For 11 crystals with the fluorite structure, the table gives the mean nearest-neighbour distance and density obtained from HSE06 calculations in VASP. Unlike the other columns, the mean atomic mass comes from the formula rather than from the calculations.

| crystal | mean atomic mass (u) | mean nearest-neighbour distance (Å) | density (g/cm³) |
|---|---|---|---|
| BaBr2 | 99.0 | 3.344 | 4.3 |
| CdBr2 | 90.7 | 3.009 | 5.4 |
| GeSn2 | 103.3 | 3.000 | 6.2 |
| PbF2 | 81.7 | 2.577 | 7.7 |
| PtSi2 | 83.8 | 2.488 | 8.8 |
| CdF2 | 50.1 | 2.353 | 6.2 |
| CaH2 | 14.0 | 2.349 | 1.8 |
| CeO2 | 57.4 | 2.336 | 7.3 |
| NiSi2 | 38.3 | 2.330 | 4.9 |
| CoSi2 | 38.4 | 2.291 | 5.2 |
| ZrO2 | 41.1 | 2.196 | 6.3 |

The mean nearest-neighbour distance ranges from 2.196 Å for ZrO2 to 3.344 Å for BaBr2. The mean nearest-neighbour distance and the mean atomic mass tend to rise together: crystals with a larger mean nearest-neighbour distance mostly show a higher mean atomic mass. Compare CaH2 and ZrO2. Although the mean nearest-neighbour distance of CaH2 is larger (2.349 Å against 2.196 Å), its mean atomic mass (14.0 u) is lower than the 41.1 u of ZrO2. Nearly equal in mean nearest-neighbour distance, at 2.353 Å and 2.349 Å, CdF2 and CaH2 still differ clearly in mean atomic mass, at 50.1 u and 14.0 u.